## Calculated minimum direct gap and density of crystals that contain zinc

This section collects minimum direct gap and density for 8 crystals that contain zinc. The values are results of OFR2 calculations carried out with VASP 6.6.1.

| crystal | minimum direct gap (eV) | density (g/cm³) |
|---|---|---|
| HfZn2SiO6 (R3) | 3.6 | 7.3 |
| ZnCN2 (R-3m) | 3.2 | 4.2 |
| Mg2Zn2CdS5 (I-4m2) | 2.3 | 3.5 |
| Zn2SiSnO6 (R3) | 2.1 | 6.3 |
| Zn6SeS5 (P3m1) | 1.8 | 4.4 |
| ZnSe (P4_2/mnm) | 1.7 | 5.1 |
| Mg2Zn2CdSe5 (I-4m2) | 1.7 | 4.6 |
| MgZn2O3 (P3m1) | 1.2 | 4.8 |

The minimum direct gap ranges from 1.2 eV for MgZn2O3 to 3.6 eV for HfZn2SiO6. The minimum direct gap does not follow the density in any evident way for this set of crystals. Averaged over the 3 crystals that contain magnesium, the minimum direct gap is 1.7 eV. For the remaining crystals the average is 2.5 eV.